The table lists the maximum atomic spin moments of 19 crystals that contain silicon, calculated with LDA in CP2K 2026.2. Structures were not relaxed with the method used here but earlier, with PBE. The mean atomic mass is not a result of the calculations. It follows directly from the formula.

```
crystal      structure  mean atomic mass (u)  max. spin moment of an atom (μB)
Sc2MnSiN4        P-6m2                 28.62                              4.10
FeSiO3            C2/c                 26.39                              3.69
Cr2SiO4           Fddd                 28.01                              3.45
InFe2Co4Si        R-3m                 61.29                              2.95
Co2SiO4         spinel                 29.99                              2.60
CaMnSi          P4/nmm                 41.03                              2.36
FeSi          P6_3/mmc                 41.97                              1.79
Ni2SiO4         spinel                 29.92                              1.54
Ni4SiGeO8        F-43m                 33.11                              1.53
MnCrSi2           P2_1                 40.78                              1.46
MnSi             P2_13                 41.51                              1.10
Cr3FeSi4            R3                 40.52                              0.97
VCo2NiSi2       Pmc2_1                 47.28                              0.96
Co2Si             Pnma                 48.65                              0.49
Al3Co4Si            R3                 43.10                              0.40
CoNiSi2           Pmm2                 43.45                              0.28
MnAlNiSi         F-43m                 42.17                              0.21
AlNi12SiGe2     I4/mmm                 56.54                              0.00
V3Co2NiSi3        P3m1                 45.96                              0.00
```

A larger maximum atomic spin moment mostly goes with a lower mean atomic mass in this table. Compare InFe2Co4Si with Cr3FeSi4. The maximum atomic spin moment of InFe2Co4Si is larger (2.95 μB against 0.97 μB), while its mean atomic mass is higher (61.29 u against 40.52 u). Another case to look at is VCo2NiSi2 compared with MnAlNiSi. Although VCo2NiSi2 has the larger maximum atomic spin moment of the two, at 0.96 μB against 0.21 μB, its mean atomic mass is higher: 47.28 u for VCo2NiSi2, 42.17 u for MnAlNiSi. A mean maximum atomic spin moment of 0.20 μB is found for the 3 crystals that contain aluminium, and one of 1.83 μB for the others.